## Notes on films with (001) faces: ionisation energy, band gap and electron affinity

The table below covers 10 films with (001) faces. Its columns give the ionisation energy, band gap and electron affinity. None of these values was measured. They come from PBEsol calculations in GPAW. The structures used here come from an earlier relaxation with PBE.

```
crystal         crystal structure                     film  ionisation energy (eV)  band gap (eV)  electron affinity (eV)
GeO2(001)                    Pbcn                    7.3 Å                   7.363          2.004                    5.36
ZnWO4(001)                   P2/c                    7.5 Å                   7.607          2.564                    5.04
Ge3SeO5(001)                    –  11 Å, Se at the surface                   6.014          1.264                    4.75
WPbO4(001)                 I4_1/a                   12.3 Å                   7.347          3.152                    4.19
ZrGeO4(001)                     –   11 Å, O at the surface                   7.577          3.444                    4.13
ZrO2(001)                  P2_1/c                   10.6 Å                   7.197          3.693                    3.50
HfTiO4(001)                  P2/c                    5.1 Å                   6.128          2.689                    3.44
Cd2P3Cl(001)                 C2/c                    3.8 Å                   5.001          1.572                    3.43
TlCl(001)               rock salt                   13.1 Å                   5.590          2.884                    2.71
Hf2Ge3O10(001)                  –   7 Å, Hf at the surface                   3.890          1.331                    2.56
```

The electron affinity spans a range from 2.56 eV for Hf2Ge3O10(001) to 5.36 eV for GeO2(001). Crystals with a higher ionisation energy tend to have a larger electron affinity as well. ZrGeO4(001) and Ge3SeO5(001) break the pattern. ZrGeO4(001) has the higher ionisation energy, at 7.577 eV against 6.014 eV. Its electron affinity, 4.13 eV, is smaller than the 4.75 eV of Ge3SeO5(001).